**Comparing films with (11-20) faces by minimum direct gap and electron affinity**

Here we collect 8 films with (11-20) faces and their minimum direct gap and electron affinity. Every value was calculated with PBEsol+D3(BJ), using VASP. These calculations start from structures that had already been relaxed with r2SCAN.

\begin{tabular}{lrrrr}
\hline
crystal & crystal structure & film & minimum direct gap (eV) & electron affinity (eV) \\
\hline
Zn2BeSe2S(11-20) & P3m1 & 7.6 Å & 2.46 & 3.42 \\
ZnSe(11-20) & wurtzite & 6.1 Å & 2.27 & 3.66 \\
CaSb2O6(11-20) & P-31m & 10.6 Å & 1.92 & 5.25 \\
CaBe2As2(11-20) & P-3m1 & 7.7 Å & 1.82 & 2.78 \\
Al2GaAs3(11-20) & P3m1 & 8.0 Å & 1.40 & 4.19 \\
AlBN2(11-20) & R3m & 4.3 Å & 1.04 & 3.78 \\
Si2Ge2SnC(11-20) & P3m1 & 3.8 Å & 0.83 & 4.31 \\
CaCd2P2(11-20) & P-3m1 & 8.6 Å & 0.70 & 3.65 \\
\hline
\end{tabular}

Of all crystals in the table, Zn2BeSe2S(11-20) has the largest minimum direct gap (2.46 eV) and CaCd2P2(11-20) the smallest minimum direct gap (0.70 eV). For these crystals, knowing the electron affinity tells you little about the minimum direct gap. ZnSe(11-20) and CaCd2P2(11-20) are a good example that a similar electron affinity does not mean a similar minimum direct gap: 3.66 eV and 3.65 eV, but 2.27 eV and 0.70 eV.